## Computed band gap, electron affinity and ionisation energy for a set of films that contain oxygen

This entry collects the band gap, electron affinity and ionisation energy of 14 films that contain oxygen. The values are results of PBE calculations performed with SIESTA. Before these calculations, the structures were relaxed with a different method, PBEsol.

\begin{tabular}{lrrrrr}
\hline
crystal & crystal structure & film & band gap (eV) & electron affinity (eV) & ionisation energy (eV) \\
\hline
CsCNO(100) & Pnma & 11.7 Å & 4.739 & 0.9 & 5.66 \\
LuTaO4(010) & P2/c & 5.4 Å & 4.643 & 2.9 & 7.56 \\
AlHO2(001) & Pa-3 & 4.8 Å & 4.443 & 2.4 & 6.84 \\
TaAlO4(010) & Pbcn & 5.6 Å & 4.421 & 3.0 & 7.46 \\
ZrHfO4(001) & P2\_1 & 5.2 Å & 3.274 & 1.1 & 4.39 \\
LaTaO4(010) & Cmc2\_1 & 14.7 Å & 3.248 & 2.8 & 6.08 \\
TiO2(110) & C2/m & 3.6 Å & 3.210 & 4.2 & 7.36 \\
SiGeO4(100) & P-42\_1m & 4.3 Å & 3.179 & 5.4 & 8.57 \\
YNbO4(100) & P2\_1 & 15.3 Å & 2.629 & 3.9 & 6.58 \\
Ga2O3(100) & C2/m & 6.0 Å & 2.196 & 4.8 & 7.02 \\
GaInO3(100) & C2/m & 6.3 Å & 1.971 & 4.7 & 6.69 \\
CdAs2O6(11-20) & P-31m & 9.8 Å & 1.532 & 5.9 & 7.46 \\
Li2NbBiO6(11-20) & R-3 & 5.2 Å & 1.162 & 5.4 & 6.55 \\
Ag8SeO3(111) & – & 11 Å, Se at the surface & 0.651 & 4.3 & 4.94 \\
\hline
\end{tabular}

At the upper end of the range in band gap stands CsCNO(100), with 4.739 eV. At the lower end stands Ag8SeO3(111), with 0.651 eV. As a rule, the band gap and the electron affinity move in opposite directions in this table, although individual crystals may depart from this. The tendency does not hold for SiGeO4(100) and Ag8SeO3(111). With a band gap of 3.179 eV, SiGeO4(100) lies above Ag8SeO3(111) at 0.651 eV, yet the electron affinity of SiGeO4(100) is larger, with 5.4 eV against 4.3 eV. A mean band gap of 4.104 eV is found for the 3 crystals that contain tantalum, and one of 2.635 eV for all other crystals in the table. The electron affinity of ZrHfO4(001) is 1.1 eV, that of TiO2(110) is 4.2 eV, even though the two crystals hardly differ in band gap (3.274 eV and 3.210 eV).